# Results for point defects in crystals that contain copper: distance to the site's neighbours, density of states near the Fermi level and change in volume per atom

Using VASP at the r2SCAN level, we calculated the distance to the site's neighbours, density of states near the Fermi level and change in volume per atom of 17 point defects in crystals that contain copper. The table summarizes the results.

```
crystal,crystal structure,defect,mean distance to neighbours (Å),DOS within 0.4 eV of the Fermi level (states/eV per atom),change in volume (%)
CoCu2Ag,P3m1,25% Fe,2.656,0.47,0.54
Cu3Sn2Bi,P-3m1,25% As,2.682,0.37,-2.37
Cu2SeBr,R3m,25% Cl,2.413,0.54,-1.76
Cu5AuSn6,P-3m1,16.7% Sb,2.777,0.34,0.54
Cu2AgPt,Pmm2,25% Mn,2.717,0.32,2.90
Cu3Sn,P6_3/mmc,5.56% Pt,2.743,0.27,1.16
Al7Cu,C2/m,"In-doped, cell of 24 atoms",2.875,0.35,2.59
Al4CuIr,I422,"Cd-doped, cell of 24 atoms",3.020,0.37,1.69
CuBiTeO,P4/nmm,25% N,2.280,0.22,2.97
Al4CuRu,R-3m,25% Zn,2.588,0.37,1.11
LaCu2Sn2,P4/nmm,25% Sb,2.617,0.28,0.06
TiAlCu2,Heusler,25% V,2.601,0.44,-0.46
NiCuPdSn,Pmmm,25% Ag,2.753,0.44,1.35
ZrAlCu,Imma,25% Hf,3.046,0.89,-0.71
AlCuPt2,P4/mmm,25% Si,2.690,0.22,-0.31
Co3Cu3Pt2,P-4m2,25% Ag,2.621,0.77,0.29
MgCu,CsCl type,"Al-doped, cell of 32 atoms",2.588,0.28,-1.11
```

No consistent trend connects the change in volume per atom with the distance to the site's neighbours here. A mean distance to the site's neighbours of 2.803 Å is found for the 6 crystals that contain aluminium, against 2.622 Å for all others. With 3.046 Å, ZrAlCu with 25% Hf shows the largest distance to the site's neighbours. CuBiTeO with 25% N shows the smallest, with 2.280 Å.